Minimum optical phonon frequency, bulk modulus and Young's modulus for a set of crystals of three elements

The minimum optical phonon frequency, bulk modulus and Young's modulus of 10 crystals of three elements are given in the table below. None of these values is measured: each was calculated with MACE-MPA-0 in MACE.

| crystal | min. optical phonon at Γ (cm⁻¹) | bulk modulus (GPa) | Young's modulus (GPa) |
|---|---|---|---|
| SiSnSb2 (P4/mmm) | 25.56 | 57.52 | 23 |
| Be2HgS3 (P6_3mc) | 27.35 | 68.09 | 86 |
| MoSi4C5 (P3m1) | 99.20 | 194.59 | 303 |
| Co2Ni2Cu (R-3m) | 84.46 | 198.78 | 241 |
| MnFeB2 (Pmn2_1) | 188.94 | 208.36 | 421 |
| FePd2Pt3 (Pmmm) | 32.07 | 209.17 | 190 |
| ZnSiO3 (Pnma) | 125.23 | 233.44 | 324 |
| Ta10Si3Ge3 (Fmm2) | 90.40 | 251.15 | 328 |
| NiPtRu2 (P2/m) | 66.45 | 267.63 | 341 |
| W2MoN3 (Amm2) | 114.25 | 454.89 | 553 |

Looking at the Young's modulus, the two ends of the range are W2MoN3 at 553 GPa and SiSnSb2 at 23 GPa. In most cases a higher Young's modulus goes with a higher bulk modulus. MoSi4C5 and FePd2Pt3 are a case where the tendency fails, since MoSi4C5 has the higher Young's modulus (303 GPa compared with 190 GPa) but a bulk modulus that is lower (194.59 GPa compared with 209.17 GPa).